Below are the electron affinity and band gap for 14 films that contain tellurium. I obtained every value from PBE0@PBE calculations run in GPAW. Before these calculations, the structures had been relaxed with r2SCAN.

| crystal | crystal structure | film | electron affinity (eV) | band gap (eV) |
|---|---|---|---|---|
| Cs2TeI6(111) | Fm-3m | 20.1 Å | 3.82 | 2.702 |
| Cd2HgTe2S(010) | Imm2 | 8.9 Å | 3.74 | 2.303 |
| ZrGeTe4(110) | Cmc2_1 | 7.7 Å | 3.74 | 1.644 |
| Ge6TeSe5(010) | Cm | 5.9 Å | 3.72 | 2.097 |
| CdTe(10-10) | wurtzite | 15.9 Å | 3.63 | 2.464 |
| PbTe(110) | rock salt | 13.7 Å | 3.46 | 1.919 |
| Mg3Zn2CdTe6(10-10) | P31m | 20.1 Å | 3.19 | 3.150 |
| ZnCdTe2(11-20) | P3m1 | 11.0 Å | 3.13 | 2.993 |
| ZnCd2Te2Se(010) | Imm2 | 4.4 Å | 3.08 | 3.019 |
| Mg5Te3Se2(100) | C2/m | 9.2 Å | 3.06 | 3.018 |
| Cd2TeSe(100) | Pmn2_1 | 4.4 Å | 2.98 | 3.646 |
| Cs2TeCl6(111) | Fm-3m | 12.0 Å | 2.68 | 4.236 |
| MgTe(11-20) | wurtzite | 9.1 Å | 2.61 | 4.164 |
| SrTe(110) | rock salt | 11.9 Å | 2.00 | 2.921 |

The electron affinity ranges from 2.00 eV for SrTe(110) to 3.82 eV for Cs2TeI6(111). I see a general tendency for a larger band gap to go with a smaller electron affinity. I note an exception in Cs2TeI6(111) compared with PbTe(110): its band gap is larger (2.702 eV versus 1.919 eV), while its electron affinity is larger (3.82 eV versus 3.46 eV).